## Formation energy and maximum atomic spin moment for a set of crystals of space group R-3m

Each of the 8 crystals of space group R-3m below was calculated with LDA in SIESTA 5.4.2, and the table gives the resulting formation energy and maximum atomic spin moment.

| crystal | formation energy (eV/atom) | max. spin moment of an atom (μB) |
|---|---|---|
| VPbO2 | -1.91 | 1.643 |
| Li4Fe3NiO8 | -1.88 | 1.028 |
| Li4Co3NiO8 | -1.80 | 0.782 |
| ZnCoO2 | -1.34 | 2.526 |
| Fe2SeO | -0.45 | 2.839 |
| FeNiPt2Si2 | -0.23 | 2.865 |
| NiPt | -0.02 | 0.745 |
| CoIr | 0.03 | 1.223 |

The formation energies do not follow the maximum atomic spin moments in any clear way in these data.